**Calculated change in volume per atom and distance to the site's neighbours for point defects in crystals that contain tantalum**

Below are the change in volume per atom and distance to the site's neighbours of 7 point defects in crystals that contain tantalum, each calculated with PBE using SIESTA.

```
crystal   crystal structure                                                             defect  change in volume (%)  mean distance to neighbours (Å)
K2TaNbO6             P4/mmm                                                           16.7% Cl                  14.0                           2.3122
TaNb2N3                 R32  C-doped, −1% biaxial strain in the (0001) plane, cell of 24 atoms                  −0.1                           2.2149
LiScTaS4               P2/m                                                           12.5% Cl                   9.2                           2.9550
TaN                 WC type                   25% Hf, −2.4% biaxial strain in the (0001) plane                   0.5                           2.2278
TaSiC2               P6_3mc                                                             25% Sb                  11.1                           2.4526
Ta2O5                  Cmmm                                                              20% F                   3.7                           2.2222
TaNb4N5                Amm2                                                           12.5% Zr                   1.2                           2.2819
```

I find the largest change in volume per atom for K2TaNbO6 with 16.7% Cl (14.0 %) and the smallest for C-doped TaNb2N3 (−0.1 %). As a rule, the distance to the site's neighbours is larger where the change in volume per atom is larger, with some exceptions. Compare K2TaNbO6 with 16.7% Cl with LiScTaS4 with 12.5% Cl: K2TaNbO6 with 16.7% Cl has the larger change in volume per atom (14.0 % versus 9.2 %), but a distance to the site's neighbours (2.3122 Å) that is smaller than that of LiScTaS4 with 12.5% Cl (2.9550 Å). The 3 crystals that contain nitrogen have a mean change in volume per atom of 0.5 %. The others average 9.5 %.